## Minimum direct gap, density and mean nearest-neighbour distance of crystals that contain oxygen

For 9 crystals that contain oxygen I calculated the minimum direct gap, density and mean nearest-neighbour distance with LDA+U in VASP 6.6.1. The results are in the table that follows. I derived the mean atomic mass from each formula. It is not an output of the calculations.

| crystal | structure | mean atomic mass (u) | minimum direct gap (eV) | density (g/cm³) | mean nearest-neighbour distance (Å) |
|---|---|---|---|---|---|
| HfO2 | P4_2/mnm | 70.2 | 3.87 | 9.63 | 2.0604 |
| La2O3 | P-3m1 | 65.2 | 3.80 | 6.96 | 2.4027 |
| WTeO6 | P4mm | 50.9 | 1.42 | 6.29 | 1.8646 |
| Y2O3 | P-3m1 | 45.2 | 4.65 | 5.81 | 2.2409 |
| CdMoSiO6 | P312 | 36.9 | 2.42 | 5.62 | 1.8512 |
| HfWO5 | I4mm | 63.2 | 1.36 | 5.55 | 1.8596 |
| LaCo3B4O12 | R32 | 27.5 | 2.08 | 5.14 | 1.4889 |
| SiO2 | P4_2/mnm | 20.0 | 5.67 | 4.31 | 1.7601 |
| K2SrC2O6 | R-3m | 26.0 | 3.79 | 3.08 | 1.6669 |

Crystals with a higher density tend to have a larger mean nearest-neighbour distance as well, though not in every case. I find that HfO2 and La2O3 break the tendency. HfO2 has the higher density (9.63 g/cm³ to 6.96 g/cm³), while its mean nearest-neighbour distance, 2.0604 Å, is smaller than that of La2O3, 2.4027 Å. No crystal in the table exceeds La2O3 in mean nearest-neighbour distance (2.4027 Å), and none falls below LaCo3B4O12 (1.4889 Å).